# Crystals of space group P4/mmm that contain oxygen: longitudinal speed of sound and minimum direct gap

For 8 crystals of space group P4/mmm that contain oxygen, the longitudinal speed of sound and minimum direct gap were calculated at the PBE level using the unnamed code. The results are collected in the following table.

```json
[
  {"crystal": "BaSrHf2O6", "longitudinal speed of sound (km/s)": 6.1, "minimum direct gap (eV)": 3.88},
  {"crystal": "Ba2SrHf3O9", "longitudinal speed of sound (km/s)": 6.0, "minimum direct gap (eV)": 3.84},
  {"crystal": "KLaHf2O6", "longitudinal speed of sound (km/s)": 6.2, "minimum direct gap (eV)": 3.56},
  {"crystal": "Ba2SrZr3O9", "longitudinal speed of sound (km/s)": 6.8, "minimum direct gap (eV)": 3.48},
  {"crystal": "HfAl2PbO6", "longitudinal speed of sound (km/s)": 6.4, "minimum direct gap (eV)": 3.02},
  {"crystal": "SrHfAl2O6", "longitudinal speed of sound (km/s)": 7.4, "minimum direct gap (eV)": 2.79},
  {"crystal": "Ba2ZrSnO6", "longitudinal speed of sound (km/s)": 6.4, "minimum direct gap (eV)": 2.36},
  {"crystal": "KLaSn2O6", "longitudinal speed of sound (km/s)": 6.4, "minimum direct gap (eV)": 1.71}
]
```

The longitudinal speed of sound and the minimum direct gap tend to run in opposite directions: where the longitudinal speed of sound is higher, the minimum direct gap is usually smaller. The trend does not hold for every pair. Ba2SrZr3O9 has the higher longitudinal speed of sound (6.8 km/s against 6.4 km/s), yet its minimum direct gap is larger than that of Ba2ZrSnO6 (3.48 eV against 2.36 eV). The highest longitudinal speed of sound in the table belongs to SrHfAl2O6, with 7.4 km/s. The lowest belongs to Ba2SrHf3O9, with 6.0 km/s.